Computed effective electron mass and band gap for a set of crystals that contain sulfur

For 6 crystals that contain sulfur, the effective electron mass and band gap were calculated with LDA using FLEUR MaX-R8.1, and the results are collected in the following table. The crystal structures were not relaxed with the method used for the properties but, in a preceding step, with PBE+D3(BJ).

```
crystal              electron mass (mₑ)  band gap (eV)
ZrHfSn2S8 (P3m1)                  0.583          0.790
MoS2 (P6_3/mmc)                   0.558          0.698
Mo2SeS3 (P3m1)                    0.546          0.624
HfS2 (CdI2 type)                  0.514          0.674
BiSbSe2S (R3m)                    0.342          0.343
Al2Ga2Te2SeS (P3m1)               0.153          0.595
```

Of the crystals listed, ZrHfSn2S8 has the largest band gap (0.790 eV), while the smallest band gap belongs to BiSbSe2S (0.343 eV). On the whole, the effective electron mass follows the band gap, with crystals of larger band gap mostly showing a larger effective electron mass. The trend does not hold for every pair. For HfS2 the band gap is 0.674 eV, larger than the 0.624 eV of Mo2SeS3, but the effective electron mass of HfS2 is 0.514 mₑ, which is smaller than the 0.546 mₑ found for Mo2SeS3. Taking the 3 crystals that contain selenium as one group, their mean band gap comes to 0.521 eV, against 0.721 eV for all other crystals in the table. Whether all of these crystals can be made is not something calculations of this kind can show, and some exist only on paper.